**Defect formation energy, maximum gap near the Fermi level and maximum shift of a host atom in a set of point defects in crystals that contain silicon**

Below are the defect formation energy, maximum gap near the Fermi level and maximum shift of a host atom of 11 point defects in crystals that contain silicon. All values were calculated with PBE in GPAW.

| crystal | crystal structure | defect | defect formation energy (eV) | max. gap near the Fermi level (eV) | max. shift of a host atom (Å) |
|---|---|---|---|---|---|
| SiC | wurtzite | Li interstitial, +1.5% biaxial strain in the (0001) plane, cell of 37 atoms | 2.9 | 2.372 | 0.10 |
| Zr2SiGeO8 | Cmm2 | Zr vacancy (site 2 of 2), cell of 23 atoms | 14.9 | 2.194 | 0.16 |
| Si6GeC5 | P31m | C-on-Si antisite (site 1 of 3), cell of 36 atoms | 3.7 | 0.817 | 0.23 |
| Si4SnC5 | P3m1 | Cu interstitial, cell of 31 atoms | 4.9 | 0.620 | 0.14 |
| Si | diamond | Li interstitial, cell of 33 atoms | 0.3 | 0.598 | 0.09 |
| Si7Ge | C2/m | Li interstitial, cell of 33 atoms | 0.3 | 0.584 | 0.10 |
| Si5Ge | I-4m2 | Ge interstitial, cell of 31 atoms | 3.7 | 0.499 | 0.15 |
| Si3Ge2 | R3m | Si-on-Ge antisite (next to 4 Ge), cell of 40 atoms | 0.1 | 0.469 | 0.05 |
| Si3Ge | P3m1 | Si-on-Ge antisite, cell of 36 atoms | -0.1 | 0.435 | 0.05 |
| Si5Sn3 | P-43m | Sn-on-Si antisite (next to 1 Si and 3 Sn), cell of 32 atoms | 0.3 | 0.336 | 0.18 |
| Si3Ge5 | P-43m | Si interstitial, cell of 33 atoms | 3.7 | 0.270 | 0.10 |

Crystals with a higher defect formation energy mostly have a larger maximum shift of a host atom as well. An exception is the Si interstitial in Si3Ge5, whose defect formation energy of 3.7 eV is higher than that of the Sn-on-Si antisite in Si5Sn3 (0.3 eV), while its maximum shift of a host atom, 0.10 Å, is smaller than that of the Sn-on-Si antisite in Si5Sn3, 0.18 Å. The Zr vacancy in Zr2SiGeO8 and the C-on-Si antisite in Si6GeC5 form another exception: the Zr vacancy in Zr2SiGeO8 has the higher defect formation energy (14.9 eV against 3.7 eV), but its maximum shift of a host atom of 0.16 Å is smaller than the 0.23 Å of the C-on-Si antisite in Si6GeC5. The defects are neutral, and their energies are given for atoms exchanged with the pure elements.